Calculated values of change in volume per atom and distance to the site's neighbours for 12 aluminium-doped crystals follow. Method: PET-OMat-S+D3(BJ). Program: UPET 0.3.1.

```
crystal,crystal structure,defect,change in volume (%),mean distance to neighbours (Å)
InBP2,P-4m2,"Al-doped, cell of 32 atoms",3.375,2.40
Si5PbC6,P3m1,"Al-doped, cell of 36 atoms",0.998,2.02
HfSiC2,P3m1,"Al-doped, cell of 36 atoms",0.863,2.08
SiC,P6_3mc,"Al-doped, +1% biaxial strain in the (0001) plane, cell of 32 atoms",0.415,1.98
Si4GeC5,P3m1,"Al-doped, cell of 40 atoms",0.225,1.96
MgZnO2,Pmma,"Al-doped, cell of 32 atoms",0.182,1.89
GaInP2,I-42d,"Al-doped, cell of 32 atoms",-0.029,2.36
MgZn2O3,Cm,"Al-doped, cell of 36 atoms",-0.545,1.81
InCdAgSe3,Cm,"Al-doped, cell of 36 atoms",-0.988,2.43
Zn2PHO5,P-1,"Al-doped, cell of 36 atoms",-1.620,1.88
CaSnB2O6,R-3,"Al-doped, cell of 40 atoms",-1.690,1.95
Cu2ZnSnS4,I-42m,"Al-doped, cell of 32 atoms",-1.862,2.27
```

Knowing the distance to the site's neighbours says little here about the change in volume per atom. The largest change in volume per atom belongs to Al-doped InBP2 (3.375 %), the smallest change in volume per atom to Al-doped Cu2ZnSnS4 (-1.862 %).